### Transverse speed of sound and maximum zone-centre phonon frequency without LO shift of crystals that contain carbon

We calculated the transverse speed of sound and maximum zone-centre phonon frequency without LO shift of 7 crystals that contain carbon with PET-OMat-S in UPET, and the results are listed below.

```json
[
  {"crystal": "GePb3C2", "structure": "Cm", "transverse speed of sound (km/s)": 1.87, "max. phonon at Γ, no LO shift (cm⁻¹)": 452},
  {"crystal": "Li6SeC", "structure": "P-6m2", "transverse speed of sound (km/s)": 2.95, "max. phonon at Γ, no LO shift (cm⁻¹)": 560},
  {"crystal": "Ti6NbCrC4", "structure": "P-6m2", "transverse speed of sound (km/s)": 3.33, "max. phonon at Γ, no LO shift (cm⁻¹)": 679},
  {"crystal": "ZnNiC2O6", "structure": "R-3", "transverse speed of sound (km/s)": 3.78, "max. phonon at Γ, no LO shift (cm⁻¹)": 1394},
  {"crystal": "TaNbWC3", "structure": "Imm2", "transverse speed of sound (km/s)": 3.79, "max. phonon at Γ, no LO shift (cm⁻¹)": 651},
  {"crystal": "MoCS", "structure": "Cmc2_1", "transverse speed of sound (km/s)": 4.52, "max. phonon at Γ, no LO shift (cm⁻¹)": 732},
  {"crystal": "VCr3B3C", "structure": "Amm2", "transverse speed of sound (km/s)": 5.69, "max. phonon at Γ, no LO shift (cm⁻¹)": 834}
]
```

On the whole, crystals with a higher transverse speed of sound also have a higher maximum zone-centre phonon frequency without LO shift, though not every pair follows this. Not every crystal fits, though. MoCS has a higher transverse speed of sound than ZnNiC2O6 (4.52 km/s against 3.78 km/s), yet a lower maximum zone-centre phonon frequency without LO shift (732 cm⁻¹ against 1394 cm⁻¹). The transverse speed of sound ranges from 1.87 km/s for GePb3C2 up to 5.69 km/s for VCr3B3C. With transverse speed of sound values of 3.78 km/s and 3.79 km/s, ZnNiC2O6 and TaNbWC3 are hard to tell apart, but their maximum zone-centre phonon frequency without LO shift of 1394 cm⁻¹ and 651 cm⁻¹ sets them clearly apart.